**Computed density of states near the Fermi level, distance to the site's neighbours and change in volume per atom for point defects in crystals that contain copper**

Each row of the table is one of 16 point defects in crystals that contain copper, and the columns give the density of states near the Fermi level, distance to the site's neighbours and change in volume per atom. These values were obtained by calculation with PBEsol in GPAW.

```
crystal     crystal structure                                            defect  DOS within 0.4 eV of the Fermi level (states/eV per atom)  mean distance to neighbours (Å)  change in volume (%)
Al5Cu                   P-3m1                        Pb-doped, cell of 24 atoms                                                       0.40                             2.89                  4.21
Al5CuAg4                P-6m2                                          8.33% Cd                                                       0.28                             2.88                  1.10
Al4Cu                  I4/mmm                        Ga-doped, cell of 25 atoms                                                       0.32                             2.86                  0.33
CuAu3                    Cmmm                                          12.5% Pt                                                       0.29                             2.84                  0.60
Cu3Sn                    Pmmn                                          16.7% Ag                                                       0.25                             2.81                  5.54
CaHfCu7Hg3                 Pm                                          14.3% Ag                                                       0.48                             2.78                  3.35
TiAl3CuPt                Amm2                                            25% Zn                                                       0.48                             2.75                  0.70
Al2CuPt                P4/mmm                                            25% Ir                                                       0.28                             2.69                 -0.77
Ga2Cu                  P4/mmm  25% Pt, −0.75% biaxial strain in the (001) plane                                                       0.26                             2.68                  1.09
Cu3Ag                  P4/mmm   16.7% Au, −2% biaxial strain in the (001) plane                                                       0.29                             2.67                  5.78
MnCuAs                 P4/nmm                        Mg-doped, cell of 24 atoms                                                       0.45                             2.66                  3.18
Al6Cu2Ru                 Cmmm                                          8.33% Pb                                                       0.45                             2.65                  3.55
Al2NiCu                P4/mmm                                            25% Ag                                                       0.25                             2.65                  3.03
Cu                        fcc                        Pb-doped, cell of 27 atoms                                                       0.31                             2.65                  4.30
SrGaCu2                  R-3m                                          12.5% Cd                                                       0.46                             2.56                  1.08
CuS2                     Pa-3                        Cl-doped, cell of 24 atoms                                                       0.47                             2.14                  0.94
```

Knowing the distance to the site's neighbours of a crystal in this table tells you little about its density of states near the Fermi level. Mg-doped MnCuAs and Al2NiCu with 25% Ag have nearly the same distance to the site's neighbours, 2.66 Å and 2.65 Å, but clearly different density of states near the Fermi level: 0.45 states/eV per atom against 0.25 states/eV per atom.